Notes on maximum shift of a host atom and gap between filled and empty levels of point defects in crystals that contain tungsten

I used tblite 0.8.0 with GFN1-xTB to calculate the maximum shift of a host atom and gap between filled and empty levels of the 10 point defects in crystals that contain tungsten in this table.

```
crystal,crystal structure,defect,max. shift of a host atom (Å),gap between filled and empty levels (eV)
WMoSe4,Pmma,"W interstitial, cell of 25 atoms",1.3,0.00
WSe2,P6_3/mmc,"F interstitial, cell of 25 atoms",1.0,0.00
WMo3S8,Pmm2,"W interstitial, cell of 25 atoms",1.2,0.00
WS2,P6_3/mmc,"W interstitial, cell of 25 atoms",1.1,0.00
W2Mo2Se7S,P3m1,"S-on-W antisite (site 2 of 2), cell of 36 atoms",0.3,0.00
W3MoSeS7,P3m1,"Se interstitial, cell of 49 atoms",1.3,0.37
W3MoSe8,P-6m2,"Se vacancy (site 1 of 4), cell of 35 atoms",0.2,0.54
WMoSe2S2,P3m1,"Mo-on-W antisite, cell of 24 atoms",0.0,1.16
WSeS,–,"Se vacancy (site 3 of 3), sheet, cell of 26 atoms",0.2,1.39
WMoSeS3,P3m1,"W-on-Mo antisite, cell of 24 atoms",0.0,1.42
```

On the whole, the gap between filled and empty levels is smaller where the maximum shift of a host atom is larger. An exception is the Se interstitial in W3MoSeS7: its maximum shift of a host atom is larger than that of the F interstitial in WSe2 (1.3 Å against 1.0 Å), yet its gap between filled and empty levels is larger (0.37 eV against 0.00 eV).